Calculations with Stillinger-Weber in LAMMPS supply the outward shift of the neighbours and maximum shift of a host atom of the 8 zinc vacancies in crystals that contain sulfur gathered in the following table.

```
crystal,crystal structure,defect,mean outward shift of neighbours (Å),max. shift of a host atom (Å)
Zn7HgTe2S6,P3m1,"Zn vacancy (site 1 of 7), cell of 47 atoms",0.1,0.148
Zn5Cd2Se2S5,R3m,"Zn vacancy (site 1 of 5), cell of 41 atoms",-0.3,0.344
ZnCdSeS,Pmc2_1,"Zn vacancy, cell of 31 atoms",-0.1,0.308
Zn6Te3Se2S,Pm,"Zn vacancy (site 3 of 6), cell of 23 atoms",-0.2,0.363
Zn2Cd2TeS3,Pmm2,"Zn vacancy (next to 2 S and 2 Te), cell of 31 atoms",-0.1,0.312
Zn5TeSe3S,Imm2,"Zn vacancy (site 2 of 5), cell of 29 atoms",-0.1,0.318
ZnHgSeS,P3m1,"Zn vacancy (next to 3 S and 1 Se), cell of 31 atoms",0.2,0.248
Zn3Cd2SeS4,R3m,"Zn vacancy (site 3 of 3), cell of 29 atoms",-0.2,0.670
```

Of the crystals listed, the Zn vacancy in Zn3Cd2SeS4 has the largest maximum shift of a host atom, 0.670 Å, and the Zn vacancy in Zn7HgTe2S6 the smallest, 0.148 Å. Crystals with a larger outward shift of the neighbours mostly have a smaller maximum shift of a host atom. An exception appears with the Zn vacancy in Zn3Cd2SeS4 and the Zn vacancy in Zn5Cd2Se2S5. Although the Zn vacancy in Zn3Cd2SeS4 has the larger outward shift of the neighbours (-0.2 Å against -0.3 Å), its maximum shift of a host atom of 0.670 Å is larger than the 0.344 Å of the Zn vacancy in Zn5Cd2Se2S5. The 4 crystals that contain cadmium have a mean maximum shift of a host atom of 0.408 Å, the others one of 0.269 Å.